# Worked example: band gap and effective electron mass for crystals of space group Fm-3m

Below are 9 crystals of space group Fm-3m. Their band gap and effective electron mass were computed at the WC level with FLEUR. Before these calculations, all structures had been relaxed with PBE. Note on the mass column: it comes from the formula alone, not from the calculations.

```json
[
  {"crystal": "Cs2NaBiF6", "band gap (eV)": 4.965, "electron mass (mₑ)": 2.9, "mean atomic mass (u)": 61.2},
  {"crystal": "BaSrTi2O6", "band gap (eV)": 1.743, "electron mass (mₑ)": 0.6, "mean atomic mass (u)": 41.7},
  {"crystal": "Cs2NaYF6", "band gap (eV)": 6.805, "electron mass (mₑ)": 0.5, "mean atomic mass (u)": 49.2},
  {"crystal": "CsRbCd2F6", "band gap (eV)": 3.058, "electron mass (mₑ)": 0.4, "mean atomic mass (u)": 55.7},
  {"crystal": "Sr2HfGeO6", "band gap (eV)": 4.053, "electron mass (mₑ)": 0.4, "mean atomic mass (u)": 52.2},
  {"crystal": "Cs2AgAsCl6", "band gap (eV)": 1.201, "electron mass (mₑ)": 0.3, "mean atomic mass (u)": 66.1},
  {"crystal": "ZrTiGe2O6", "band gap (eV)": 1.572, "electron mass (mₑ)": 0.3, "mean atomic mass (u)": 38.0},
  {"crystal": "LiLaSn2O6", "band gap (eV)": 1.299, "electron mass (mₑ)": 0.2, "mean atomic mass (u)": 47.9},
  {"crystal": "SrCaSn2O6", "band gap (eV)": 1.052, "electron mass (mₑ)": 0.2, "mean atomic mass (u)": 46.1}
]
```

Of the crystals in the table, 3 contain fluorine. Their average effective electron mass is 1.3 mₑ. For the remaining crystals the average is 0.3 mₑ. There is a general trend between the band gap and the effective electron mass. It is not strict, but a larger band gap mostly means a larger effective electron mass. An example against the trend is Sr2HfGeO6 compared with BaSrTi2O6. With 4.053 eV against 1.743 eV, Sr2HfGeO6 has the larger band gap. Its effective electron mass, however, is smaller: 0.4 mₑ against 0.6 mₑ.